Calculated ionisation energy, electron affinity and band gap of films with (11-20) faces

The table lists the ionisation energy, electron affinity and band gap of 11 films with (11-20) faces. The values were calculated with r2SCAN in GPAW. All structures were first relaxed with PBE. The values were then calculated on these structures.

\begin{tabular}{lrrrrr}
\hline
crystal & crystal structure & film & ionisation energy (eV) & electron affinity (eV) & band gap (eV) \\
\hline
BaCd2TeC(11-20) & P3m1 & 4.4 Å & 3.418 & 2.61 & 0.809 \\
SiGe3(11-20) & P3m1 & 4.0 Å, H-capped & 5.646 & 2.73 & 2.912 \\
MgCdTe2(11-20) & P3m1 & 4.6 Å & 6.072 & 3.09 & 2.983 \\
Mg3TeSeS(11-20) & P3m1 & 8.6 Å & 5.992 & 3.11 & 2.878 \\
Li4CdP2(11-20) & R-3m & 10.9 Å & 4.407 & 3.35 & 1.061 \\
Ge(11-20) & R-3 & 7.5 Å, H-capped & 4.844 & 3.60 & 1.240 \\
GaAlAs2(11-20) & R3m & 4.1 Å & 5.716 & 3.65 & 2.065 \\
GaAs(11-20) & wurtzite & 10.1 Å & 5.390 & 3.90 & 1.494 \\
LiGaAsI(11-20) & R3m & 10.4 Å & 5.218 & 3.90 & 1.319 \\
GeTe(11-20) & R3m & 8.4 Å & 4.924 & 4.08 & 0.849 \\
ZnHgTeSe(11-20) & R3m & 6.6 Å & 5.551 & 4.08 & 1.466 \\
\hline
\end{tabular}

The 3 crystals that contain cadmium have a mean electron affinity of 3.02 eV. The others have a mean of 3.63 eV. These crystals show no clear trend in the electron affinity with the band gap.